Scope: 11 films that contain oxygen. Quantities: mean nearest-neighbour distance and surface energy. All were calculated with SevenNet-0 in SevenNet 0.13.0.

```
crystal	crystal structure	film	mean nearest-neighbour distance (Å)	surface energy (J/m²)
La2SO2(11-20)	P-3m1	6.1 Å	2.4292	0.84
ZnO(001)	rock salt	17.1 Å	2.1527	0.56
Sr2ZrHfO6(100)	I4/m	11.5 Å	2.1384	1.08
Hf2CO(10-10)	R-3m	4.7 Å	2.1066	1.82
HfO2(001)	Pbca	10.1 Å	2.0461	1.48
MgZnO2(010)	C2/m	4.6 Å	2.0436	1.91
Nb2O5(100)	C2/m	12.9 Å	1.8844	0.63
ZnGeO3(100)	Pnma	5.1 Å	1.8720	0.65
SiGeO4(010)	Cmmm	12.3 Å	1.8142	0.91
TiSiO4(100)	Cmmm	15.6 Å	1.8023	0.65
LiAlO2(001)	P4_12_12	6.3 Å	1.7496	1.53
```

There is no clear trend between the surface energy and the mean nearest-neighbour distance here. Mean surface energy: 1.46 J/m² for the 3 crystals that contain hafnium, 0.96 J/m² for the rest.